### A computational survey of band gaps in crystals of three elements

Using VASP at the r2SCANh level, I obtained the band gaps for 8 crystals of three elements, as tabulated below. The structures used here had been relaxed beforehand with HSE06+D3, a different method. Unlike the other columns, the mean atomic mass requires no calculation and is derived from the formula alone.

```
crystal	mean atomic mass (u)	band gap (eV)
Bi2Te2Se (R-3m)	150.43	0.80
TeH6C8 (P2_1)	15.32	2.77
H4C8N (P-1)	8.78	2.15
H6C8S (P2_1)	8.95	3.50
H6C8O (P2_1)	7.88	3.60
Bi4As2Se3 (P-3m1)	135.85	0.93
H6SeC8 (P2_1)	12.07	3.21
As2Te2Se (R-3m)	96.80	0.96
```

I observe a tendency for the band gap to decrease as the mean atomic mass increases, with some exceptions. An exception is found for H6SeC8 and H4C8N: the mean atomic mass of H6SeC8 is higher (12.07 u against 8.78 u), yet its band gap is larger (3.21 eV against 2.15 eV).